Using CP2K 2026.2 with PBE, we calculated the volume per atom, density and formation energy of 14 crystals that contain hafnium. Here are the numbers. Unlike the other columns, the mean atomic mass is simply worked out from the formula.

| crystal | structure | mean atomic mass (u) | volume per atom (Å³) | density (g/cm³) | formation energy (eV/atom) |
|---|---|---|---|---|---|
| LiHf5 | P-62m | 150 | 21.8 | 11.40 | 0.1858 |
| Hf5Nb | Cm | 164 | 22.1 | 12.36 | 0.0760 |
| HfSiN2 | P-6m2 | 59 | 10.1 | 9.63 | −0.4357 |
| HfGe | NiAs type | 126 | 21.0 | 9.91 | −0.4981 |
| Hf3Ru3BiP2 | P-6 | 123 | 16.9 | 12.09 | −0.7006 |
| Hf3Ge3N8 | C2 | 62 | 12.7 | 8.06 | −0.7530 |
| Zr2HfTiSe8 | P-42m | 87 | 23.6 | 6.10 | −1.0336 |
| ZrHf3SiCN2 | Pm | 87 | 13.7 | 10.52 | −1.1297 |
| Hf5P2CN2 | Cm | 99 | 14.3 | 11.52 | −1.2958 |
| ZrHfS4 | P4/mmm | 66 | 20.2 | 5.46 | −1.3239 |
| Zr2Hf4CN5 | Cm | 82 | 12.0 | 11.31 | −1.7528 |
| HfVO4 | P-4m2 | 49 | 10.3 | 7.87 | −2.7843 |
| NaLaHf2O6 | Fm-3m | 61 | 13.6 | 7.49 | −3.2234 |
| BaSrZrHfO6 | I-4 | 59 | 14.6 | 6.71 | −3.3579 |

Looking at the volume per atom, Zr2HfTiSe8 comes out on top with 23.6 Å³, and HfSiN2 comes last with 10.1 Å³. Crystals with a higher mean atomic mass tend to have a larger volume per atom as well, though not in every case. The trend does not hold for Zr2Hf4CN5 and BaSrZrHfO6. The mean atomic mass is 82 u for Zr2Hf4CN5 and 59 u for BaSrZrHfO6, while the volume per atom is 12.0 Å³ for Zr2Hf4CN5, which is smaller than the 14.6 Å³ of BaSrZrHfO6. The mean volume per atom is 12.6 Å³ for the group of 5 crystals that contain nitrogen, against 18.2 Å³ outside that group.